The table below covers 9 crystals that contain rhodium. The density of states near the Fermi level, density and mean nearest-neighbour distance in it were calculated with PBE, using Quantum ESPRESSO. The mean atomic mass is set by the formula alone, and the calculations don't enter into it.

| crystal | DOS within 0.2 eV of the Fermi level (states/eV per atom) | mean atomic mass (u) | density (g/cm³) | mean nearest-neighbour distance (Å) |
|---|---|---|---|---|
| InRh (CsCl type) | 0.6 | 108.86 | 10.7 | 2.80 |
| Co2NiRh (P3m1) | 1.1 | 69.87 | 9.7 | 2.49 |
| LaRh3B2 (P6/mmm) | 0.5 | 78.21 | 9.4 | 2.39 |
| Al4Rh (R-3m) | 0.5 | 42.17 | 4.5 | 2.66 |
| Al2CuRh (Heusler) | 0.4 | 55.10 | 6.8 | 2.60 |
| InRh2Ge3 (Fmm2) | 0.5 | 89.75 | 8.7 | 2.66 |
| AgRhRu2 (P3m1) | 1.1 | 103.23 | 11.6 | 2.66 |
| RhIr (Pmmm) | 1.2 | 147.56 | 17.2 | 2.72 |
| Cs2RhI3Cl3 (R3m) | 1.0 | 95.09 | 4.0 | 2.80 |

The density of states near the Fermi level spans from 0.4 states/eV per atom for Al2CuRh up to 1.2 states/eV per atom for RhIr. Now compare density of states near the Fermi level with mean atomic mass: crystals with a higher density of states near the Fermi level mostly have a higher mean atomic mass too. Against the trend, Co2NiRh has a higher density of states near the Fermi level than InRh, 1.1 states/eV per atom against 0.6 states/eV per atom, and a mean atomic mass that is lower, 69.87 u against 108.86 u.